# A table of maximum zone-centre phonon frequency without LO shift, Young's modulus, elastic constant C11 and transverse speed of sound for crystals of space group P-4m2

We begin with a table of 8 crystals of space group P-4m2. It shows the maximum zone-centre phonon frequency without LO shift, Young's modulus, elastic constant C11 and transverse speed of sound of each crystal, calculated in SIESTA with LDA.

\begin{tabular}{lrrrr}
\hline
crystal & max. phonon at Γ, no LO shift (cm⁻¹) & Young's modulus (GPa) & C11 (GPa) & transverse speed of sound (km/s) \\
\hline
GeSnPb2 & 181.04 & 45 & 67 & 1.5 \\
In3AuP2Te2 & 307.59 & 54 & 89 & 1.8 \\
LiAgPbN2 & 467.89 & 94 & 148 & 2.1 \\
LiAgSnN2 & 576.64 & 120 & 200 & 2.7 \\
SnPbC2 & 594.15 & 180 & 225 & 2.9 \\
Al2SbAs & 364.15 & 89 & 118 & 2.9 \\
LiAgGeN2 & 713.35 & 146 & 215 & 3.0 \\
Ge3C & 563.86 & 167 & 184 & 3.5 \\
\hline
\end{tabular}

Among these crystals, the elastic constant C11 is highest for SnPbC2 and lowest for GeSnPb2, with values of 225 GPa and 67 GPa respectively. When we compare maximum zone-centre phonon frequency without LO shift and elastic constant C11, we find that the two tend to rise together: a higher maximum zone-centre phonon frequency without LO shift mostly goes with a higher elastic constant C11.

The tendency does not hold for every pair. Compare LiAgGeN2 and SnPbC2: LiAgGeN2 has the higher maximum zone-centre phonon frequency without LO shift (713.35 cm⁻¹ against 594.15 cm⁻¹), while its elastic constant C11 is lower (215 GPa against 225 GPa). If we separate the 3 crystals that contain lithium from the rest, we find an average elastic constant C11 of 188 GPa for this group and 137 GPa for the remaining crystals.